The following table holds the bulk modulus and mean nearest-neighbour distance of 8 crystals of space group Cmc2_1 that contain nitrogen. Each value was obtained from a PET-OMat-S calculation in UPET 0.3.1.

```
crystal  bulk modulus (GPa)  mean nearest-neighbour distance (Å)
TaNbN2                332.3                                 2.24
CrMo2N3               290.7                                 2.10
B3P2N                 198.4                                 1.72
Al2InN3               165.3                                 1.94
Sc2AlN3               153.6                                 1.97
AlIn2N3               138.4                                 2.00
GaIn2N3               130.5                                 2.07
Al3P2N                107.1                                 2.08
```

At 2.24 Å, the mean nearest-neighbour distance of TaNbN2 is the largest in the table. At the other end stands B3P2N, with 1.72 Å. The bulk modulus and the mean nearest-neighbour distance show no clear relation in this table.